# Log entry: ionisation energy, band gap and electron affinity of single layers

Calculated values, PBE+D3(BJ) in GPAW: ionisation energy, band gap and electron affinity for 14 single layers, one row per crystal.

```json
[
  {"crystal": "CaCdH4O4", "ionisation energy (eV)": 4.6, "band gap (eV)": 2.8, "electron affinity (eV)": 1.722},
  {"crystal": "SbAsTe2Se", "ionisation energy (eV)": 4.8, "band gap (eV)": 0.7, "electron affinity (eV)": 4.085},
  {"crystal": "MoSe2", "ionisation energy (eV)": 5.3, "band gap (eV)": 1.5, "electron affinity (eV)": 3.743},
  {"crystal": "Mo2TeS3", "ionisation energy (eV)": 5.3, "band gap (eV)": 1.5, "electron affinity (eV)": 3.855},
  {"crystal": "TeI", "ionisation energy (eV)": 5.4, "band gap (eV)": 0.8, "electron affinity (eV)": 4.577},
  {"crystal": "ZrHf2Se6", "ionisation energy (eV)": 5.5, "band gap (eV)": 0.4, "electron affinity (eV)": 5.035},
  {"crystal": "Hf3TiSe7S", "ionisation energy (eV)": 5.5, "band gap (eV)": 0.4, "electron affinity (eV)": 5.166},
  {"crystal": "Mo3Se2S4", "ionisation energy (eV)": 5.7, "band gap (eV)": 1.7, "electron affinity (eV)": 3.980},
  {"crystal": "ZrSn2Se6", "ionisation energy (eV)": 5.8, "band gap (eV)": 0.3, "electron affinity (eV)": 5.541},
  {"crystal": "In8Te2Se5S", "ionisation energy (eV)": 5.8, "band gap (eV)": 1.5, "electron affinity (eV)": 4.306},
  {"crystal": "HfPt2S6", "ionisation energy (eV)": 6.2, "band gap (eV)": 1.5, "electron affinity (eV)": 4.639},
  {"crystal": "TiSnS4", "ionisation energy (eV)": 6.3, "band gap (eV)": 0.0, "electron affinity (eV)": 6.302},
  {"crystal": "SrPbI2Br2", "ionisation energy (eV)": 6.6, "band gap (eV)": 2.8, "electron affinity (eV)": 3.792},
  {"crystal": "MgZnBr4", "ionisation energy (eV)": 7.1, "band gap (eV)": 3.5, "electron affinity (eV)": 3.609}
]
```

The electron affinity and the band gap tend to move in opposite directions in this table, although a few rows break the pattern. One exception is HfPt2S6: its electron affinity is larger than that of SbAsTe2Se (4.639 eV against 4.085 eV), yet its band gap is larger (1.5 eV against 0.7 eV). MgZnBr4 has the largest band gap in the table (3.5 eV), and TiSnS4 has the smallest band gap (0.0 eV).